Table of lattice parameter a and band gap: crystals of space group P-43m that contain nitrogen

This table covers 9 crystals of space group P-43m that contain nitrogen. Their lattice parameter a and band gap come from PBE calculations run in SIESTA.

| crystal | a (Å) | band gap (eV) |
|---|---|---|
| GaIn3N4 | 4.9567 | 0.00 |
| Al4PN3 | 4.6991 | 0.00 |
| In4As3N | 5.9264 | 0.00 |
| Y3GaN4 | 5.1177 | 0.40 |
| Y3AlN4 | 5.0679 | 0.71 |
| Ga3InN4 | 4.6992 | 0.83 |
| Ga3AlN4 | 4.5251 | 2.18 |
| ScAl3N4 | 4.5357 | 3.22 |
| GaAl3N4 | 4.4464 | 3.39 |

In4As3N has the largest lattice parameter a, 5.9264 Å, while GaAl3N4 has the smallest, 4.4464 Å. Where the lattice parameter a is larger, the band gap is usually smaller. The tendency fails for Y3AlN4 and Al4PN3. Although Y3AlN4 has the larger lattice parameter a, 5.0679 Å against 4.6991 Å, its band gap of 0.71 eV is larger than the 0.00 eV of Al4PN3. Y3GaN4 is a further exception. Its lattice parameter a is larger than that of GaIn3N4 (5.1177 Å against 4.9567 Å), yet its band gap is larger than that of GaIn3N4 (0.40 eV against 0.00 eV). Of the crystals listed, 5 contain aluminium. Their mean lattice parameter a is 4.6548 Å, while that of the others is 5.1750 Å.